### Crystals of space group Immm: Young's modulus and Debye temperature

The Young's modulus and Debye temperature of 9 crystals of space group Immm were obtained from MACE-MPA-0 calculations run in MACE, and the results are tabulated here.

| crystal | Young's modulus (GPa) | elastic Debye temperature (K) |
|---|---|---|
| Ni3CuSn2 | 108 | 289.2 |
| K2TiO3 | 110 | 490.1 |
| Na2TiO3 | 189 | 689.3 |
| Li2TiO3 | 208 | 795.3 |
| ZrHf2SnO8 | 239 | 498.2 |
| Nb2PtSi2 | 262 | 433.3 |
| TaNbCoRu5 | 272 | 400.0 |
| ZrHf4N5 | 330 | 469.0 |
| LuSc2N3 | 374 | 679.8 |

In this set of crystals, the Young's modulus gave no clear indication of the Debye temperature. Of the crystals in the table, 3 contain titanium. Their Young's modulus averaged 169 GPa, whereas the others averaged 264 GPa.